### Calculated density, density of states near the Fermi level and volume per atom of crystals of space group I4/mmm

Using the unnamed code, the density, density of states near the Fermi level and volume per atom of 8 crystals of space group I4/mmm were calculated with r2SCAN. The results are tabulated below.

```json
[
  {"crystal": "YScGe", "density (g/cm³)": 4.92, "DOS within 0.2 eV of the Fermi level (states/eV per atom)": 1.1, "volume per atom (Å³)": 23.3},
  {"crystal": "CaPd2Si2", "density (g/cm³)": 5.91, "DOS within 0.2 eV of the Fermi level (states/eV per atom)": 0.5, "volume per atom (Å³)": 17.4},
  {"crystal": "ScZn2Ge2", "density (g/cm³)": 6.08, "DOS within 0.2 eV of the Fermi level (states/eV per atom)": 0.3, "volume per atom (Å³)": 17.5},
  {"crystal": "ScCu2", "density (g/cm³)": 6.42, "DOS within 0.2 eV of the Fermi level (states/eV per atom)": 0.4, "volume per atom (Å³)": 14.8},
  {"crystal": "YRu2P2", "density (g/cm³)": 7.54, "DOS within 0.2 eV of the Fermi level (states/eV per atom)": 0.3, "volume per atom (Å³)": 15.6},
  {"crystal": "Nb8In", "density (g/cm³)": 8.58, "DOS within 0.2 eV of the Fermi level (states/eV per atom)": 1.0, "volume per atom (Å³)": 18.5},
  {"crystal": "VRh8", "density (g/cm³)": 11.86, "DOS within 0.2 eV of the Fermi level (states/eV per atom)": 1.0, "volume per atom (Å³)": 13.6},
  {"crystal": "VIr3", "density (g/cm³)": 18.81, "DOS within 0.2 eV of the Fermi level (states/eV per atom)": 0.7, "volume per atom (Å³)": 13.9}
]
```

The density is highest for VIr3 and lowest for YScGe, with values of 18.81 g/cm³ and 4.92 g/cm³ respectively. Where the density is higher, the volume per atom is usually smaller. An exception is seen for Nb8In and CaPd2Si2: Nb8In has the higher density of the two (8.58 g/cm³ against 5.91 g/cm³), yet its volume per atom is larger (18.5 Å³ against 17.4 Å³). Density is mean atomic mass divided by volume per atom. For Nb8In, the mean atomic mass is 95.34 u, against 61.82 u for CaPd2Si2, and this difference outweighs the larger volume per atom of Nb8In. Nb8In is therefore the denser.